Calculated values of elastic constant C12, elastic constant C33, shear modulus and effective electron mass for crystals of space group P-6m2

The table lists the elastic constant C12, elastic constant C33, shear modulus and effective electron mass of 11 crystals of space group P-6m2, which we calculate with PBEsol in Quantum ESPRESSO 7.5.

```
crystal    C12 (GPa)  C33 (GPa)  shear modulus (GPa)  electron mass (mₑ)
RbBa2PCl2      20.18      47.49                   12                0.35
KSr2AsBr2      21.00      51.17                   14                0.22
KSr2AsCl2      23.07      54.64                   13                0.25
Ca3SeS2        35.23     123.03                   35                0.57
Ba3Te2Se       24.20      65.46                   17                0.51
SiC            90.66     532.05                  158                0.38
Ca3Te2Se       27.57      92.23                   25                0.46
Y2Se2S         78.26     150.37                   15                0.84
AlGaIn2O6     152.88     299.10                   83                0.23
MgZnO2        138.03     222.96                   52                0.24
Na2Be3S4       40.55      40.88                   19                0.56
```

Of all entries, SiC shows the highest elastic constant C33 (532.05 GPa) and Na2Be3S4 the lowest elastic constant C33 (40.88 GPa). In most cases, a higher shear modulus goes with a higher elastic constant C33.

The tendency does not hold for Na2Be3S4 and KSr2AsCl2. Although Na2Be3S4 has the higher shear modulus of the two, 19 GPa against 13 GPa, its elastic constant C33 of 40.88 GPa is lower than the 54.64 GPa of KSr2AsCl2. A second exception involves Ca3Te2Se and Y2Se2S: Ca3Te2Se has the higher shear modulus (25 GPa against 15 GPa), yet its elastic constant C33 is lower than that of Y2Se2S (92.23 GPa against 150.37 GPa).